### Calculated volume per atom and density of crystals of space group Amm2 that contain phosphorus

Calculations with GFN1-xTB in tblite 0.8.0 supply the volume per atom and density of the 10 crystals of space group Amm2 that contain phosphorus gathered in the following table.

```json
[
  {"crystal": "GaInP2", "volume per atom (Å³)": 24.08, "density (g/cm³)": 4.25},
  {"crystal": "Al3InAs2P2", "volume per atom (Å³)": 22.62, "density (g/cm³)": 3.74},
  {"crystal": "Al2Ga2AsP3", "volume per atom (Å³)": 22.03, "density (g/cm³)": 3.40},
  {"crystal": "Al3InAs3P", "volume per atom (Å³)": 22.57, "density (g/cm³)": 4.15},
  {"crystal": "Al2GaInAs3P", "volume per atom (Å³)": 22.96, "density (g/cm³)": 4.47},
  {"crystal": "Ga3InAs3P", "volume per atom (Å³)": 23.98, "density (g/cm³)": 5.02},
  {"crystal": "Al3InP4", "volume per atom (Å³)": 22.72, "density (g/cm³)": 2.92},
  {"crystal": "GaB5PN5", "volume per atom (Å³)": 11.15, "density (g/cm³)": 2.79},
  {"crystal": "AlB5P3N3", "volume per atom (Å³)": 12.53, "density (g/cm³)": 2.38},
  {"crystal": "Ga4In4As3P5", "volume per atom (Å³)": 24.19, "density (g/cm³)": 4.80}
]
```

Across the table, the volume per atom is largest for Ga4In4As3P5 (24.19 Å³) and smallest for GaB5PN5 (11.15 Å³). As a rule, the density tends to be higher where the volume per atom is larger. For Al3InP4, the volume per atom of 22.72 Å³ exceeds the 22.57 Å³ of Al3InAs3P, yet its density is lower, 2.92 g/cm³ against 4.15 g/cm³, contrary to the trend. Density equals the mean atomic mass divided by the volume per atom. With mass in u and volume in Å³, multiplying by 1.6605 gives the density in g/cm³. Although Al2GaInAs3P and Al3InP4 are almost alike in volume per atom, at 22.96 Å³ and 22.72 Å³, their densities of 4.47 g/cm³ and 2.92 g/cm³ are clearly apart. On average, the volume per atom is 23.30 Å³ for the 7 crystals that contain indium, against 15.24 Å³ for the rest.